### Comparing minimum direct gaps among crystals that contain tungsten

The table summarizes HSE03 results from VASP for the minimum direct gaps of 6 crystals that contain tungsten. We used crystal structures relaxed earlier with rev-vdW-DF2. The mean atomic mass in the table requires no calculation, since it follows from the formula.

```
crystal            mean atomic mass (u)  minimum direct gap (eV)
WMo3Te5Se3 (P3m1)                 112.2                     1.02
WMo3Se7S (P3m1)                    88.0                     1.18
HfWO5 (Pmc2_1)                     63.2                     1.85
ZrWO5 (Pmc2_1)                     50.7                     1.97
TiWO5 (Pmc2_1)                     44.5                     2.17
WSnO5 (Pmc2_1)                     54.6                     2.57
```

There is a general trend for the mean atomic mass to be lower where the minimum direct gap is larger. Still, there are departures from the trend, such as WSnO5 and ZrWO5. Here WSnO5 has the larger minimum direct gap, at 2.57 eV against 1.97 eV, while its mean atomic mass is higher, at 54.6 u against 50.7 u. The minimum direct gap spans from 1.02 eV for WMo3Te5Se3 up to 2.57 eV for WSnO5.